# Gallium vacancies compared by outward shift of the neighbours and maximum atomic spin moment

Calculations with PBEsol, run in VASP 6.6.1, supplied the outward shift of the neighbours and maximum atomic spin moment of the 10 gallium vacancies collected in the table below.

\begin{tabular}{lrrrr}
\hline
crystal & crystal structure & defect & mean outward shift of neighbours (Å) & max. spin moment of an atom (μB) \\
\hline
Ga2InN3 & I-4m2 & Ga vacancy, +2\% biaxial strain in the (001) plane, cell of 29 atoms & 0.31 & 0.446 \\
Al3Ga2InP6 & Cm & Ga vacancy (site 1 of 2), cell of 23 atoms & 0.25 & 0.197 \\
AlGa2InO6 & R3 & Ga vacancy (site 2 of 2), cell of 39 atoms & 0.18 & 0.328 \\
Ga2O3 & R-3c & Ga vacancy, cell of 39 atoms & 0.16 & 0.375 \\
AlGaO3 & R3c & Ga vacancy, cell of 39 atoms & 0.15 & 0.381 \\
AlGa3O6 & R3 & Ga vacancy (site 2 of 3), cell of 39 atoms & 0.14 & 0.379 \\
AlGa3InP5 & R3m & Ga vacancy (site 1 of 3), cell of 39 atoms & -0.13 & 0.184 \\
Ga4InP5 & R3m & Ga vacancy (site 3 of 4), cell of 29 atoms & -0.16 & 0.120 \\
AlGa4Sb5 & R3m & Ga vacancy (site 3 of 4), cell of 29 atoms & -0.34 & 0.096 \\
Ga2HgSe4 & I-4 & Ga vacancy (site 2 of 2), cell of 34 atoms & -0.59 & 0.125 \\
\hline
\end{tabular}

There is a general trend linking the two properties. Crystals whose maximum atomic spin moment is larger mostly have an outward shift of the neighbours that is larger too. The comparison between the Ga vacancy in AlGaO3 and the Ga vacancy in Al3Ga2InP6 breaks the pattern. The maximum atomic spin moment is 0.381 μB for the Ga vacancy in AlGaO3 and 0.197 μB for the Ga vacancy in Al3Ga2InP6, but the outward shift of the neighbours of the Ga vacancy in AlGaO3, 0.15 Å, is smaller than the 0.25 Å found for the Ga vacancy in Al3Ga2InP6.

Averaged over the 4 crystals that contain oxygen, the maximum atomic spin moment comes to 0.366 μB. The remaining crystals average 0.195 μB. At one end of the range stands the Ga vacancy in Ga2InN3, whose maximum atomic spin moment of 0.446 μB is the largest here. At the other end is the Ga vacancy in AlGa4Sb5, with 0.096 μB.